**Mean nearest-neighbour distance and minimum direct gap in crystals that contain zirconium, computed values**

Each row is one of 14 crystals that contain zirconium. The columns give the mean nearest-neighbour distance and minimum direct gap. These are calculated values (PBEsol, Quantum ESPRESSO 7.5).

\begin{tabular}{lrrr}
\hline
crystal & structure & mean nearest-neighbour distance (Å) & minimum direct gap (eV) \\
\hline
ZrSnPb2O6 & I4mm & 2.14 & 2.62 \\
CaZrHg2S4 & Pc & 2.54 & 1.01 \\
CaZrAu2S4 & Pc & 2.39 & 1.28 \\
ZrGe2O6 & C222 & 1.76 & 4.30 \\
Zr2SiGeO8 & P3m1 & 1.76 & 3.85 \\
Sc2ZrO5 & Cmc2\_1 & 2.03 & 4.49 \\
SrZrO3 & Imma & 2.17 & 3.67 \\
LiZr2BiSe6 & Pmm2 & 2.58 & 0.86 \\
ZrPtSi & half-Heusler & 2.63 & 1.87 \\
ZrWMoO8 & Cm & 1.80 & 2.86 \\
ZrHf3Se8 & P-42m & 2.65 & 0.38 \\
Li4Zr2SiGeO10 & P-4m2 & 1.83 & 4.67 \\
Ca2ZrHfO6 & P4/mmm & 2.21 & 3.73 \\
ZrHfGe2O8 & P-4m2 & 1.93 & 3.26 \\
\hline
\end{tabular}

ZrWMoO8 and Li4Zr2SiGeO10 have almost the same mean nearest-neighbour distance, 1.80 Å and 1.83 Å. Their minimum direct gap differs clearly: 2.86 eV for ZrWMoO8, 4.67 eV for Li4Zr2SiGeO10. As a rule, a larger mean nearest-neighbour distance comes with a smaller minimum direct gap. There may be exceptions. The trend is not strict. For Sc2ZrO5 the mean nearest-neighbour distance is 2.03 Å, for ZrWMoO8 it is 1.80 Å. So Sc2ZrO5 has the larger mean nearest-neighbour distance. But the minimum direct gap of Sc2ZrO5 (4.49 eV) is larger than that of ZrWMoO8 (2.86 eV).